Ionisation energy, mean nearest-neighbour distance, minimum direct gap and surface energy across films with (110) faces

Here we report the ionisation energy, mean nearest-neighbour distance, minimum direct gap and surface energy for 14 films with (110) faces, all calculated with PBE using GPAW 26.7.0.

| crystal | crystal structure | film | ionisation energy (eV) | mean nearest-neighbour distance (Å) | minimum direct gap (eV) | surface energy (J/m²) |
|---|---|---|---|---|---|---|
| YIrC2(110) | Amm2 | 8.5 Å | 3.6 | 1.820 | 0.337 | 1.221 |
| Na2LiGaAs2(110) | Cmce | 4.6 Å | 3.8 | 2.620 | 1.031 | 0.505 |
| LiMgAs(110) | half-Heusler | 11.0 Å | 4.6 | 2.640 | 1.390 | 0.654 |
| HfSiTe4(110) | Cmc2_1 | 3.8 Å | 5.1 | 2.634 | 1.449 | 0.295 |
| AlAs(110) | zinc blende | 12.2 Å | 5.3 | 2.465 | 1.619 | 0.714 |
| SrC2(110) | I4/mmm | 14.6 Å | 4.6 | 1.766 | 1.972 | 0.337 |
| Na2S(110) | antifluorite | 7.0 Å | 4.4 | 2.775 | 2.157 | 0.395 |
| CsKSnCl6(110) | F-43m | 11.1 Å | 7.2 | 2.696 | 2.675 | 0.065 |
| NaC(110) | I4_1/acd | 12.0 Å | 4.9 | 1.909 | 3.231 | 0.428 |
| BN(110) | zinc blende | 5.1 Å | 6.5 | 1.486 | 3.304 | 2.669 |
| CsTlBrCl(110) | P4mm | 6.9 Å | 5.2 | 3.096 | 3.614 | 0.059 |
| NaCl(110) | rock salt | 10.0 Å | 6.2 | 2.766 | 4.252 | 0.319 |
| CaCl2(110) | fluorite | 9.4 Å | 6.4 | 2.763 | 4.561 | 0.220 |
| Na2ClF(110) | P4/mmm | 13.3 Å | 6.7 | 2.503 | 4.984 | 0.032 |

The table's highest ionisation energy belongs to CsKSnCl6(110) (7.2 eV), its lowest to YIrC2(110) (3.6 eV). The minimum direct gap and the ionisation energy tend to rise together: a larger minimum direct gap usually comes with a higher ionisation energy. NaCl(110) breaks the pattern relative to CsKSnCl6(110). Its minimum direct gap is larger (4.252 eV against 2.675 eV), while its ionisation energy is lower (6.2 eV against 7.2 eV).